Table of volume per atom, minimum optical phonon frequency and Young's modulus for crystals that contain indium

The table below covers 14 crystals that contain indium. For each one it gives the volume per atom, minimum optical phonon frequency and Young's modulus as I computed them with PET-OMAD-S in UPET.

```
crystal     structure  volume per atom (Å³)  min. optical phonon at Γ (cm⁻¹)  Young's modulus (GPa)
InAu2Sb3         P3m1                 30.22                             19.5                  16.33
In4Cu            Ccce                 22.53                             27.4                  18.76
In2AuSb2          P-1                 24.61                             32.3                  30.68
GaIn4BAs6          Cm                 24.51                             38.1                  75.50
In4AsP3           R3m                 26.09                             39.0                  77.21
In2SbAs           R3m                 31.40                             39.4                  56.57
AlIn4BAs6        C222                 24.39                             48.6                  79.79
In8AsP7          Fmm2                 25.74                             58.1                  79.80
In2SbP           R-3m                 23.82                             71.9                  61.16
ScInAu2       Heusler                 18.65                             72.6                  81.51
ScGaInN3           Cm                 13.62                             88.7                 148.86
ScIn3      Cu3Au type                 21.99                             89.8                  69.76
YInN2          P4/nmm                 13.48                            102.4                 253.90
YScIn2N4           Cm                 12.66                            116.6                 246.17
```

Of all the entries, YInN2 comes out with the highest Young's modulus (253.90 GPa), while the lowest Young's modulus belongs to InAu2Sb3 (16.33 GPa). As a rough trend, the entries with a higher Young's modulus also have a higher minimum optical phonon frequency. One case that doesn't fit is In8AsP7 compared with ScIn3. The Young's modulus of In8AsP7 is 79.80 GPa and that of ScIn3 is 69.76 GPa, but the minimum optical phonon frequency of In8AsP7 (58.1 cm⁻¹) is lower than the 89.8 cm⁻¹ of ScIn3. I get a mean Young's modulus of 216.31 GPa for the 3 crystals that contain nitrogen and 58.82 GPa for all others.